This table brings together the longitudinal speed of sound and minimum direct gap of 8 crystals that contain phosphorus. The numbers come from calculations with r2SCAN in VASP.

| crystal | longitudinal speed of sound (km/s) | minimum direct gap (eV) |
|---|---|---|
| In2SbP (P-4m2) | 4.11 | 0.179 |
| In3CuP2Te2 (P-4m2) | 4.18 | 0.277 |
| Ga4Sb3P (Pmm2) | 4.59 | 0.329 |
| AlIn2AsP2 (I-4m2) | 5.23 | 1.365 |
| CdP4 (P2_1/c) | 5.35 | 0.837 |
| Ga2InP3 (I-4m2) | 5.72 | 1.613 |
| Al2GaSbP2 (P3m1) | 6.01 | 0.307 |
| Al3GaAs3P (R3m) | 6.11 | 1.853 |

Al3GaAs3P stands out with the largest minimum direct gap in the table (1.853 eV), and In2SbP has the smallest minimum direct gap (0.179 eV). Sorting the table by longitudinal speed of sound shows that the minimum direct gap mostly increases along with it, in the sense that a higher longitudinal speed of sound tends to go with a larger minimum direct gap. Compare Al2GaSbP2 with AlIn2AsP2: the longitudinal speed of sound is higher for Al2GaSbP2 (6.01 km/s against 5.23 km/s), while the minimum direct gap is smaller (0.307 eV against 1.365 eV). For the 3 entries that contain antimony, the mean minimum direct gap comes to 0.272 eV, while the remaining crystals average 1.189 eV.